In the table that follows, each of 12 point defects in crystals that contain aluminium is listed with its distance to the site's neighbours and density of states near the Fermi level, as calculated in the unnamed plane-wave code with r2SCAN.

```
crystal     crystal structure                      defect  mean distance to neighbours (Å)  DOS within 0.4 eV of the Fermi level (states/eV per atom)
ScAl2             cubic Laves  Zr-doped, cell of 24 atoms                             3.15                                                      0.469
CaAl2Ni3               P6/mmm  Zr-doped, cell of 36 atoms                             3.08                                                      0.462
Nb2AlC               P6_3/mmc                    5.56% Sn                             3.04                                                      0.345
NbAl10Mo                  R-3  Sn-doped, cell of 48 atoms                             2.88                                                      0.208
Ti2AlN               P6_3/mmc  Co-doped, cell of 32 atoms                             2.87                                                      0.456
Al8Mo3                   C2/m  Ge-doped, cell of 33 atoms                             2.77                                                      0.189
Al                     I4/mmm                    6.25% Ru                             2.76                                                      0.421
AlFe3                   Fm-3m                    12.5% Pb                             2.62                                                      0.749
AlPd                    P2_13  Ge-doped, cell of 32 atoms                             2.61                                                      0.208
Nb2AlMo2C3           P6_3/mmc                     16.7% P                             2.58                                                      0.515
Al5FeCu4               P4/mmm  Ru-doped, cell of 40 atoms                             2.51                                                      0.241
AlNi                CsCl type                    6.25% Ga                             2.48                                                      0.419
```

If we compare the distance to the site's neighbours with the density of states near the Fermi level, no clear pattern emerges from these crystals. Compare Ge-doped Al8Mo3 and Al with 6.25% Ru. Their distance to the site's neighbours is almost equal (2.77 Å and 2.76 Å), while the density of states near the Fermi level is 0.189 states/eV per atom for the first and 0.421 states/eV per atom for the second. Of all the crystals in the table, Zr-doped ScAl2 has the largest distance to the site's neighbours, 3.15 Å, and AlNi with 6.25% Ga the smallest, 2.48 Å.